### Calculated maximum shift of a host atom and outward shift of the neighbours of tungsten vacancies in crystals that contain sulfur

The table lists maximum shift of a host atom and outward shift of the neighbours for 13 tungsten vacancies in crystals that contain sulfur, calculated with GFN1-xTB in tblite 0.8.0.

| crystal | crystal structure | defect | max. shift of a host atom (Å) | mean outward shift of neighbours (Å) |
|---|---|---|---|---|
| WMoSeS3 | P3m1 | W vacancy, cell of 23 atoms | 0.11 | 0.04 |
| W2Mo2SeS7 | Cm | W vacancy (next to 4 S and 2 Se), cell of 23 atoms | 0.51 | 0.04 |
| W3MoS8 | P-6m2 | W vacancy (site 2 of 2), cell of 47 atoms | 0.10 | 0.02 |
| W4Se3S5 | Cm | W vacancy (site 1 of 4), cell of 23 atoms | 0.47 | 0.02 |
| W2SeS3 | Pmn2_1 | W vacancy (next to 3 S and 3 Se), cell of 23 atoms | 0.48 | 0.01 |
| WS2 | P6_3/mmc | W vacancy, cell of 23 atoms | 0.10 | 0.01 |
| W2MoSeS5 | – | W vacancy (next to 5 S and 1 Se), sheet, cell of 26 atoms | 0.10 | 0.01 |
| W3SeS5 | – | W vacancy (next to 5 S and 1 Se), sheet, cell of 26 atoms | 0.08 | 0.01 |
| WSeS | P-3m1 | W vacancy (next to 6 S), cell of 35 atoms | 0.30 | 0.00 |
| W4SeS7 | Cm | W vacancy (site 4 of 4), cell of 23 atoms | 0.36 | -0.01 |
| W4Se5S3 | P3m1 | W vacancy (site 2 of 4), cell of 35 atoms | 0.10 | -0.02 |
| NbW2MoS8 | P-6m2 | W vacancy, cell of 35 atoms | 0.32 | -0.03 |
| W3MoSe2S6 | P3m1 | W vacancy (site 2 of 3), cell of 35 atoms | 0.10 | -0.05 |

The largest maximum shift of a host atom belongs to the W vacancy in W2Mo2SeS7 (0.51 Å), the smallest to the W vacancy in W3SeS5 (0.08 Å). The outward shift of the neighbours and the maximum shift of a host atom show no clear relation in this table.